### Calculated density of states near the Fermi level, outward shift of the neighbours and maximum shift of a host atom of point defects in crystals that contain tellurium

The table lists the density of states near the Fermi level, outward shift of the neighbours and maximum shift of a host atom of 7 point defects in crystals that contain tellurium, calculated with PBEsol in Quantum ESPRESSO.

```
crystal     crystal structure                                              defect  DOS within 0.4 eV of the Fermi level (states/eV per atom)  mean outward shift of neighbours (Å)  max. shift of a host atom (Å)
NbRe3Te4S4                R3m                  S-on-Re antisite, cell of 24 atoms                                                       0.39                                  -0.3                           0.31
InTe                rock salt                 In-on-Te antisite, cell of 32 atoms                                                       0.39                                  -0.1                           0.06
Mn3Te2Se                P-3m1  Te-on-Mn antisite (next to 6 Te), cell of 24 atoms                                                       0.76                                   0.3                           0.26
Li3TlTe3                Pm-3m                        Tl vacancy, cell of 27 atoms                                                       0.47                                   0.0                           0.04
AlCuTe2                 P-3m1                 Cu-on-Te antisite, cell of 36 atoms                                                       0.25                                  -0.5                           1.19
MnTe                NiAs type                        Te vacancy, cell of 31 atoms                                                       0.90                                   0.1                           0.15
TlCu2Te2               I4/mmm                 Cu-on-Tl antisite, cell of 25 atoms                                                       0.37                                   0.0                           0.51
```

As a tendency, the density of states near the Fermi level is lower in those crystals whose maximum shift of a host atom is larger. The Te-on-Mn antisite in Mn3Te2Se and the In-on-Te antisite in InTe go against this tendency: the Te-on-Mn antisite in Mn3Te2Se has the larger maximum shift of a host atom of the two (0.26 Å against 0.06 Å), yet its density of states near the Fermi level, 0.76 states/eV per atom, is higher than that of the In-on-Te antisite in InTe, 0.39 states/eV per atom. The largest maximum shift of a host atom in the table belongs to the Cu-on-Te antisite in AlCuTe2, the smallest maximum shift of a host atom to the Tl vacancy in Li3TlTe3.